Here are mean nearest-neighbour distance and formation energy for 10 crystals that contain arsenic. All values come from PBEsol+D3(BJ) calculations run in SIESTA.

```json
[
  {"crystal": "Ca3AsPO8", "structure": "R3m", "mean nearest-neighbour distance (Å)": 1.78, "formation energy (eV/atom)": -2.6671},
  {"crystal": "Ca3As2O8", "structure": "R-3m", "mean nearest-neighbour distance (Å)": 1.84, "formation energy (eV/atom)": -2.3173},
  {"crystal": "Cu3AsS4", "structure": "Pmn2_1", "mean nearest-neighbour distance (Å)": 2.23, "formation energy (eV/atom)": -0.2846},
  {"crystal": "AlGa6As5P2", "structure": "Cm", "mean nearest-neighbour distance (Å)": 2.40, "formation energy (eV/atom)": -0.3167},
  {"crystal": "GaAl3As4", "structure": "P-43m", "mean nearest-neighbour distance (Å)": 2.45, "formation energy (eV/atom)": -0.3579},
  {"crystal": "AlCdAsSe", "structure": "R3m", "mean nearest-neighbour distance (Å)": 2.47, "formation energy (eV/atom)": -0.4278},
  {"crystal": "In7As3P4", "structure": "Cm", "mean nearest-neighbour distance (Å)": 2.55, "formation energy (eV/atom)": -0.1316},
  {"crystal": "GaIn4As5", "structure": "Imm2", "mean nearest-neighbour distance (Å)": 2.56, "formation energy (eV/atom)": -0.1715},
  {"crystal": "GaIn4SbAs4", "structure": "Imm2", "mean nearest-neighbour distance (Å)": 2.57, "formation energy (eV/atom)": -0.1376},
  {"crystal": "GaIn4Sb2As3", "structure": "Cm", "mean nearest-neighbour distance (Å)": 2.60, "formation energy (eV/atom)": -0.0985}
]
```

GaIn4Sb2As3 comes out with the largest mean nearest-neighbour distance, 2.60 Å. The smallest mean nearest-neighbour distance belongs to Ca3AsPO8, at 1.78 Å. In most cases the crystal with the larger mean nearest-neighbour distance also has the higher formation energy. AlCdAsSe and Cu3AsS4 don't fit this. The mean nearest-neighbour distance of AlCdAsSe is larger (2.47 Å vs. 2.23 Å), but its formation energy of -0.4278 eV/atom is lower than the -0.2846 eV/atom of Cu3AsS4. One caveat: calculations of this type can't tell whether all of these crystals can be made, and some are only on paper.